The table below lists the shear modulus, volume per atom and longitudinal speed of sound of 8 crystals of space group P4/mmm, all calculated with PET-MAD-S 1.6 in UPET.

```
crystal     shear modulus (GPa)  volume per atom (Å³)  longitudinal speed of sound (km/s)
TaAl6W                     89.8                 15.21                                5.98
HgPbTe2                    18.3                 31.99                                2.77
RbCu4Te3                    9.1                 23.86                                2.83
TaNbGe2                    52.9                 17.81                                4.73
NbMo3                      77.5                 16.22                                5.22
Sn2Pb2SeS3                 27.1                 26.52                                3.73
Sc5InN6                   149.1                 11.50                                8.78
Rb4HCl3                     9.2                 34.75                                3.20
```

Crystals with a higher shear modulus tend to have a higher longitudinal speed of sound as well, although the trend is not strict. One exception is worth pointing out: HgPbTe2 has a higher shear modulus than RbCu4Te3 (18.3 GPa against 9.1 GPa), but its longitudinal speed of sound is lower, 2.77 km/s compared with 2.83 km/s. Sc5InN6 stands out with the highest shear modulus in the table (149.1 GPa), while the lowest shear modulus belongs to RbCu4Te3 (9.1 GPa).